For each of 9 films that contain oxygen, the ionisation energy, band gap and electron affinity given in the table were obtained from HSE06 calculations carried out with VASP. Structural relaxation was carried out beforehand with a different method, PBE.

| crystal | crystal structure | film | ionisation energy (eV) | band gap (eV) | electron affinity (eV) |
|---|---|---|---|---|---|
| AlInCu2O4(010) | C2/m | 7.7 Å | 5.409 | 1.3 | 4.121 |
| La2TeO2(101) | I4/mmm | 3.9 Å | 3.848 | 2.6 | 1.246 |
| LaCuSO(11-20) | P-6m2 | 6.0 Å | 4.383 | 2.8 | 1.603 |
| Mg2ZnCdO4(010) | Cm | 8.4 Å | 6.680 | 3.1 | 3.607 |
| LaLuO3(11-20) | P3m1 | 5.6 Å | 4.832 | 3.5 | 1.297 |
| HfAl2PbO6(11-20) | P-3m1 | 3.5 Å | 6.043 | 3.8 | 2.244 |
| ZnBeO2(11-20) | P3m1 | 8.9 Å | 7.106 | 4.1 | 3.027 |
| TiO2(010) | Pnma | 5.7 Å | 8.911 | 5.0 | 3.948 |
| KCaCO3F(11-20) | P-6m2 | 5.2 Å | 6.868 | 5.4 | 1.474 |

For most pairs of crystals in the table, the one with the larger band gap also has the higher ionisation energy. LaCuSO(11-20) and AlInCu2O4(010) go against this tendency. LaCuSO(11-20) has the larger band gap of the two (2.8 eV against 1.3 eV). Yet its ionisation energy is lower: 4.383 eV against 5.409 eV. Taking separately the 3 crystals that contain lanthanum, one finds a mean ionisation energy of 4.354 eV for them and of 6.836 eV for the rest.